Using UPET 0.3.1 with PET-OMat-S+D3(BJ), we calculated the density and volume per atom of 8 crystals of space group I-4, and the results are collected in the table. Mean atomic mass is not a calculated result but follows from the chemical formula.

\begin{tabular}{lrrr}
\hline
crystal & density (g/cm³) & volume per atom (Å³) & mean atomic mass (u) \\
\hline
ZrSi5N8 & 3.87 & 10.54 & 24.6 \\
LiGeBS4 & 2.80 & 18.50 & 31.2 \\
LiZnPS4 & 2.68 & 20.51 & 33.1 \\
ScZnCdCuS4 & 4.05 & 21.25 & 51.8 \\
ZnAlInSe4 & 4.97 & 24.96 & 74.7 \\
Cu2HgSiTe4 & 6.53 & 27.52 & 108.3 \\
NaIn2AgSe4 & 4.85 & 28.92 & 84.5 \\
Mg2ZnHgTe4 & 5.32 & 32.21 & 103.1 \\
\hline
\end{tabular}

Crystals with a higher mean atomic mass mostly have a higher density as well, though not without exceptions. LiZnPS4 and ZrSi5N8 run against this tendency: LiZnPS4 has the higher mean atomic mass of the two (33.1 u against 24.6 u), yet its density is lower (2.68 g/cm³ against 3.87 g/cm³).

Volume per atom explains why LiZnPS4 is less dense than ZrSi5N8 although its atoms are heavier: 20.51 Å³ against 10.54 Å³. Density is mean atomic mass divided by this volume. Cu2HgSiTe4 has the highest density in the table, at 6.53 g/cm³, and LiZnPS4 the lowest, at 2.68 g/cm³. The 3 crystals that contain sulfur have a mean density of 3.18 g/cm³, the others one of 5.11 g/cm³.